This table collects the density, formation energy and mean nearest-neighbour distance of 7 crystals of space group Pmm2. The values come from MACE-MPA-0 calculations carried out in MACE 0.3.16.

| crystal | density (g/cm³) | formation energy (eV/atom) | mean nearest-neighbour distance (Å) |
|---|---|---|---|
| Ta2SiGe | 11.975 | -0.192 | 2.67 |
| NiAg2PtMo4 | 11.477 | 0.231 | 2.70 |
| CrNi6Mo | 8.954 | -0.047 | 2.50 |
| HfTa3Se7O | 7.605 | -0.948 | 2.43 |
| CaHfSnPbO6 | 7.524 | -2.492 | 2.14 |
| Ba3SrSn4O12 | 6.706 | -2.333 | 2.22 |
| AlGaIn2P4 | 3.953 | -0.365 | 2.45 |

NiAg2PtMo4 shows the highest formation energy of the set, 0.231 eV/atom, and CaHfSnPbO6 the lowest, -2.492 eV/atom. The formation energy and the mean nearest-neighbour distance broadly increase together across the table. The trend does not hold for CrNi6Mo against Ta2SiGe. Although CrNi6Mo has a higher formation energy, -0.047 eV/atom compared with -0.192 eV/atom, its mean nearest-neighbour distance of 2.50 Å is smaller than the 2.67 Å of Ta2SiGe. The 3 crystals that contain oxygen have a mean formation energy of -1.924 eV/atom, against -0.093 eV/atom for the others.